Results for oxygen vacancies: defect formation energy, maximum shift of a host atom and outward shift of the neighbours

Listed in the table are the defect formation energy, maximum shift of a host atom and outward shift of the neighbours of 10 oxygen vacancies, computed with SevenNet-0 using the SevenNet 0.13.0 code.

```
crystal,crystal structure,defect,defect formation energy (eV),max. shift of a host atom (Å),mean outward shift of neighbours (Å)
ZrHfSi2O8,I-4m2,"O vacancy (site 2 of 2), cell of 35 atoms",6.1,0.215,-0.195
SiGeO4,Cmmm,"O vacancy (next to 2 Ge and 1 Si), cell of 23 atoms",4.8,0.177,-0.070
InAgPt3O8,R3m,"O vacancy (site 4 of 4), cell of 25 atoms",1.9,0.222,-0.093
HfSn3O8,Pmmm,"O vacancy (site 4 of 4), cell of 23 atoms",4.6,0.051,-0.023
Mg2SiGeO6,R3,"O vacancy (site 2 of 2), cell of 39 atoms",6.3,0.336,0.013
MgZnO2,Cm,"O vacancy (next to 1 Mg and 3 Zn), +3% biaxial strain in the (11-20) plane, cell of 31 atoms",4.9,0.756,-0.006
Al2O3,R3m,"O vacancy (site 1 of 3), cell of 34 atoms",5.9,0.111,-0.109
Zn6CdO7,C2/m,"O vacancy (site 2 of 4), cell of 41 atoms",3.8,0.635,-0.060
ZnO,rock salt,"O vacancy, cell of 53 atoms",4.5,0.075,-0.075
Zn3CdO4,P3m1,"O vacancy (site 3 of 8), cell of 47 atoms",4.5,0.376,-0.119
```

In this table the maximum shift of a host atom and the outward shift of the neighbours show no clear relation to each other. The outward shift of the neighbours ranges from -0.195 Å for the O vacancy in ZrHfSi2O8 up to 0.013 Å for the O vacancy in Mg2SiGeO6. Two conventions apply to the defects: they are neutral, and their energies are for atoms exchanged with the pure elements.